This section collects Young's modulus and formation energy for 15 crystals that contain magnesium. The values are results of SevenNet-l3i5 calculations carried out with SevenNet 0.13.0.

```
crystal       structure  Young's modulus (GPa)  formation energy (eV/atom)
Mg3Cd2Te3Se2         Cm                  35.02                      −0.810
Mg2Zn2AgAu        P-6m2                  29.49                      −0.266
MgZnHg2Te4          I-4                  36.73                      −0.418
Mg2TeSe          P4/nmm                  62.16                      −0.987
Mg3BN3           P4/mmm                 130.82                      −0.874
MgCd2Hg3S6         P3m1                  40.68                      −0.511
MgAlGaO4           Imma                 210.88                      −2.547
Mg3SnO            Pm-3m                  82.21                      −1.071
MgScInC           P-6m2                  66.24                      −0.169
Mg3AlInO6           R3m                 142.50                      −2.496
MgSc6CdC2         Fm-3m                 114.44                      −0.527
Mg3ScGaO6           R3m                 150.45                      −2.669
LaMg7            P4/mmm                  30.14                      −0.024
MgCuO2            P-6m2                  67.86                      −1.558
Mg4ZnSnO6          P2/m                  86.95                      −2.033
```

When the crystals are compared pairwise, the one with the higher Young's modulus mostly has the lower formation energy. Not every pair follows the rule. For MgScInC the Young's modulus is 66.24 GPa and for Mg3Cd2Te3Se2 it is 35.02 GPa, yet the formation energy of MgScInC (−0.169 eV/atom) is higher than that of Mg3Cd2Te3Se2 (−0.810 eV/atom). Of all entries, Mg2Zn2AgAu shows the lowest Young's modulus, 29.49 GPa, and MgAlGaO4 the highest, 210.88 GPa.